The numbers below are calculated, not measured: density, formation energy and volume per atom for 12 crystals that contain tellurium, obtained with LDA in SIESTA 5.4.2.

| crystal | density (g/cm³) | formation energy (eV/atom) | volume per atom (Å³) |
|---|---|---|---|
| Li5AlTeN2 (P4/mmm) | 2.74 | -0.81 | 14.64 |
| Pd3TeSe5 (P3m1) | 7.78 | -0.31 | 19.97 |
| Ta2W2TeSe7 (Cm) | 9.48 | -0.62 | 20.58 |
| ZrMo3Te3Se5 (P3m1) | 7.23 | -0.50 | 22.13 |
| Mo2Te3Se (P-6m2) | 7.88 | -0.36 | 22.95 |
| Mo2Te3Se (P3m1) | 7.88 | -0.35 | 22.97 |
| GaTe (I4/mcm) | 6.34 | -0.21 | 25.84 |
| Ca2TeSe (P-6m2) | 4.31 | -1.90 | 27.60 |
| HfSnTe2Se2 (Pm) | 7.09 | -0.62 | 27.74 |
| Al2CuAgTe4 (P1) | 5.41 | -0.18 | 28.23 |
| Ca2Zr2Te3Se3 (Amm2) | 4.94 | -1.19 | 29.64 |
| Pb4Te3Se (R-3m) | 8.46 | -0.44 | 31.65 |

If you compare the volume per atom column with the density column, there is no clear pattern between them in this set. For reference, the density follows directly from two numbers: the mean atomic mass and the volume per atom. Divide the first (in u) by the second (in Å³) and multiply by 1.6605, and you have g/cm³. Compare Ca2TeSe and HfSnTe2Se2. Their volume per atom is almost equal, 27.60 Å³ and 27.74 Å³, while the density is 4.31 g/cm³ for Ca2TeSe and 7.09 g/cm³ for HfSnTe2Se2. In this set, Pb4Te3Se has the largest volume per atom, 31.65 Å³, and Li5AlTeN2 the smallest, 14.64 Å³.

Volumes calculated with LDA are usually slightly too small, and the densities slightly too high.